This table holds Young's modulus and bulk modulus of 11 crystals that contain oxygen. None of it is measured. I calculated everything with optB86b-vdW in VASP.

```
crystal	structure	Young's modulus (GPa)	bulk modulus (GPa)
Sr3SnO	Pm-3m	92.94	49
BaSnO3	cubic perovskite	235.43	146
MgZnO2	P3m1	116.39	129
Mg3ZnO4	Cmmm	263.71	164
ZnO	rock salt	180.15	177
ZnO	wurtzite	108.00	139
MgO	wurtzite	117.90	115
Ba2TiSnO6	Fm-3m	253.02	160
MgO	rock salt	305.28	160
Mg3ZnO4	P4/mmm	271.13	164
Ca3SnO	Pm-3m	118.23	60
```

MgO (rock salt) has the highest Young's modulus in the table, 305.28 GPa. Sr3SnO has the lowest, 92.94 GPa. A higher bulk modulus tends to go with a higher Young's modulus, though not in every case. One exception: ZnO (rock salt) has a higher bulk modulus than MgO (rock salt), 177 GPa against 160 GPa, but its Young's modulus is lower, 180.15 GPa against 305.28 GPa. ZnO (wurtzite) and Ca3SnO break the tendency too. ZnO (wurtzite) has the higher bulk modulus (139 GPa against 60 GPa), yet its Young's modulus is lower (108.00 GPa against 118.23 GPa).